Here we collect 9 point defects in crystals that contain sodium. For each one the table gives the defect formation energy, maximum shift of a host atom and outward shift of the neighbours, calculated with PET-OMAD-S using UPET 0.3.1.

```
crystal     crystal structure                                                               defect  defect formation energy (eV)  max. shift of a host atom (Å)  mean outward shift of neighbours (Å)
Na4PtRuSb4               C2/m                                         Sb vacancy, cell of 29 atoms                           1.4                           0.53                                   0.2
Na2Re2AsP                P4mm  As vacancy, +3% biaxial strain in the (001) plane, cell of 23 atoms                           3.3                           0.45                                  -0.3
NaLiSc2Te4             P4/mmm                 Te vacancy (next to 2 Li and 4 Sc), cell of 31 atoms                           3.0                           0.23                                   0.2
NaYPd10                P6/mmm                          Pd vacancy (12-fold site), cell of 35 atoms                           1.1                           0.16                                   0.0
NaAu2             cubic Laves                                         Na vacancy, cell of 23 atoms                           1.3                           0.16                                   0.0
Na2Au2GePb                 Cm                           Na vacancy (site 2 of 2), cell of 23 atoms                           1.3                           0.14                                   0.0
Na4MgAu                  I422                                         Au vacancy, cell of 23 atoms                           1.3                           0.10                                   0.0
NaAlSi                 P4/nmm                                  Al-on-Si antisite, cell of 24 atoms                           0.8                           0.09                                   0.0
Na2Ti2Sb2O             I4/mmm                                         Na vacancy, cell of 34 atoms                           0.8                           0.08                                   0.0
```

The maximum shift of a host atom ranges from 0.08 Å for the Na vacancy in Na2Ti2Sb2O up to 0.53 Å for the Sb vacancy in Na4PtRuSb4. On the whole, a larger maximum shift of a host atom goes with a higher defect formation energy in this table. Expect some exceptions. The tendency does not hold for the Pd vacancy in NaYPd10 and the Au vacancy in Na4MgAu. The maximum shift of a host atom of the Pd vacancy in NaYPd10 is 0.16 Å and that of the Au vacancy in Na4MgAu is 0.10 Å, but the defect formation energy of the Pd vacancy in NaYPd10 (1.1 eV) is lower than that of the Au vacancy in Na4MgAu (1.3 eV). These are neutral defects. Atoms removed or added are exchanged with the pure elements, and the energies refer to that.